### Aluminium vacancies: defect formation energy, maximum shift of a host atom and maximum atomic spin moment

PBE calculations in VASP gave the defect formation energy, maximum shift of a host atom and maximum atomic spin moment listed here for 12 aluminium vacancies.

| crystal | crystal structure | defect | defect formation energy (eV) | max. shift of a host atom (Å) | max. spin moment of an atom (μB) |
|---|---|---|---|---|---|
| Al2SiO5 | Pnnm | Al vacancy (6-fold site), cell of 31 atoms | 11.907 | 0.389 | 0.639 |
| Ca4Al6SO12 | I-43m | Al vacancy, cell of 45 atoms | 12.617 | 0.561 | 0.461 |
| Zn2Al3InO8 | Cm | Al vacancy (site 1 of 3), cell of 27 atoms | 11.032 | 0.418 | 0.448 |
| Al5GaN6 | Cm | Al vacancy (site 4 of 5), cell of 35 atoms | 9.011 | 0.223 | 0.425 |
| LaYAl2O6 | R32 | Al vacancy, cell of 39 atoms | 11.596 | 0.608 | 0.363 |
| AlGa3O6 | R3 | Al vacancy, cell of 39 atoms | 11.758 | 0.256 | 0.339 |
| AlGaO3 | R32 | Al vacancy, cell of 39 atoms | 11.633 | 0.242 | 0.332 |
| AlInO3 | R32 | Al vacancy, cell of 39 atoms | 11.287 | 0.287 | 0.267 |
| Al4GaP5 | I-4 | Al vacancy, cell of 29 atoms | 5.071 | 0.030 | 0.255 |
| AlGaCu2O4 | P-3m1 | Al vacancy, cell of 31 atoms | 9.160 | 0.171 | 0.240 |
| AlBN2 | P-4m2 | Al vacancy, cell of 31 atoms | 6.483 | 0.202 | 0.163 |
| Al6SbAs5 | P3m1 | Al vacancy (site 4 of 6), cell of 35 atoms | 3.229 | 0.558 | 0.071 |

- The Al vacancy in Al2SiO5 has the largest maximum atomic spin moment in the table, 0.639 μB, and the Al vacancy in Al6SbAs5 the smallest maximum atomic spin moment, 0.071 μB.
- Crystals with a higher defect formation energy mostly have a larger maximum atomic spin moment as well.
- Not all crystals follow this. The Al vacancy in AlGa3O6 has a higher defect formation energy than the Al vacancy in Zn2Al3InO8 (11.758 eV against 11.032 eV) but a smaller maximum atomic spin moment (0.339 μB against 0.448 μB).
- The Al vacancy in Al2SiO5 and the Al vacancy in AlGa3O6 have nearly the same defect formation energy (11.907 eV and 11.758 eV) but clearly different maximum atomic spin moment: 0.639 μB against 0.339 μB.
- Of the crystals, 8 contain oxygen. Their mean maximum atomic spin moment is 0.386 μB, against 0.229 μB for the others.

Only neutral defects are considered, and the pure elements serve as the source and sink for exchanged atoms.